Calculated density, mean nearest-neighbour distance and shear modulus of crystals that contain palladium

The density, mean nearest-neighbour distance and shear modulus given below for 12 crystals that contain palladium were obtained from SevenNet-0 calculations performed with SevenNet.

```
crystal      structure  density (g/cm³)  mean nearest-neighbour distance (Å)  shear modulus (GPa)
NiPdPtRu          Pmmm           13.668                                 2.70                69.89
CoPdPt            P3m1           14.145                                 2.61                65.83
FeNiPdPt          Pmmm           12.748                                 2.64                57.02
Co5Pd              R32            9.420                                 2.50                47.99
Fe2CoPd         P4/mmm            9.023                                 2.50                44.46
Ti3Co2PdGe3       Amm2            7.488                                 2.47                39.30
Hf3CoPd2Ge3       Amm2           11.440                                 2.57                37.16
PdPt3Si4        P2_1/m           10.887                                 2.45                28.25
Pd2SiGe         Pmc2_1            8.266                                 2.48                22.49
CoPd3Si2Ge2         Pm            8.012                                 2.38                20.10
CoPdF4            Cmmm            5.059                                 2.06                18.49
YCdPd            P-62m            7.699                                 2.90                12.46
```

Across the table, the shear modulus is highest for NiPdPtRu (69.89 GPa) and lowest for YCdPd (12.46 GPa). In most cases, a crystal whose density is higher also has a shear modulus that is higher. The trend does not hold for Pd2SiGe and Ti3Co2PdGe3. The density is higher for Pd2SiGe (8.266 g/cm³) than for Ti3Co2PdGe3 (7.488 g/cm³), but the shear modulus of Pd2SiGe, 22.49 GPa, is lower than the 39.30 GPa of Ti3Co2PdGe3. Another such case involves Hf3CoPd2Ge3 and Co5Pd. Here Hf3CoPd2Ge3 has the higher density (11.440 g/cm³ versus 9.420 g/cm³), whereas its shear modulus (37.16 GPa) is lower than that of Co5Pd (47.99 GPa).